This table holds defect formation energy and maximum shift of a host atom of 13 oxygen interstitials in crystals that contain oxygen. None of it is measured. I calculated everything with PBEsol in the unnamed plane-wave code.

```
crystal    crystal structure                                                                   defect  defect formation energy (eV)  max. shift of a host atom (Å)
GeO2                P4_2/mnm                                         O interstitial, cell of 49 atoms                         6.273                          0.580
TiO2                    Imma  O interstitial, +3% biaxial strain in the (100) plane, cell of 31 atoms                         5.641                          0.697
SrW4O12                Im-3m                                         O interstitial, cell of 35 atoms                         4.330                          0.032
SiGeSn2O8               Cmm2                                         O interstitial, cell of 49 atoms                         2.500                          0.524
LaCu7O12                Im-3                                         O interstitial, cell of 41 atoms                         2.314                          0.484
Ga3PO7                   R3m                                         O interstitial, cell of 34 atoms                         2.089                          0.674
BaTiO3                  P4mm                                         O interstitial, cell of 31 atoms                         1.649                          0.734
CsIO3                    R3m                                         O interstitial, cell of 36 atoms                         1.342                          0.451
Th2SiGeO8              I-4m2                                         O interstitial, cell of 49 atoms                         1.308                          0.968
Cu2O                   Pn-3m                                         O interstitial, cell of 25 atoms                         1.158                          0.401
BaIr2O6                P-31m                                         O interstitial, cell of 28 atoms                         0.694                          0.874
Eu3Sb5O12              I-43m                                         O interstitial, cell of 41 atoms                        −0.698                          0.170
Hf2CO                   R-3m                                         O interstitial, cell of 29 atoms                        −3.127                          0.421
```

The defect formation energy is highest for the O interstitial in GeO2, with 6.273 eV, and lowest for the O interstitial in Hf2CO, with −3.127 eV. In this table the defect formation energy does not follow the maximum shift of a host atom in any clear way. I treat the defects as neutral and take the pure elements as the source and sink of atoms.